A table of bulk modulus, longitudinal speed of sound and estimated Vickers hardness for crystals of space group I-4m2

What we had here were 6 crystals of space group I-4m2, and for each of them we calculated the bulk modulus, longitudinal speed of sound and estimated Vickers hardness with PBEsol, using VASP 6.6.1.

\begin{tabular}{lrrr}
\hline
crystal & bulk modulus (GPa) & longitudinal speed of sound (km/s) & estimated Vickers hardness (GPa) \\
\hline
Al2In3P5 & 75.11 & 5.60 & 5.54 \\
Al2InAs3 & 66.46 & 5.03 & 5.18 \\
Ga2BP3 & 104.90 & 7.03 & 10.30 \\
AlGa2SbP2 & 72.18 & 5.46 & 6.19 \\
Ga3In2SbAs4 & 58.78 & 4.23 & 4.50 \\
Al4GaAs3N2 & 102.82 & 6.40 & 7.70 \\
\hline
\end{tabular}

We ranked the crystals by bulk modulus and then by longitudinal speed of sound and got the same order both times, crystal for crystal.

We should keep in mind that calculations of this kind do not settle whether all of these crystals can be made. Some are known only on paper.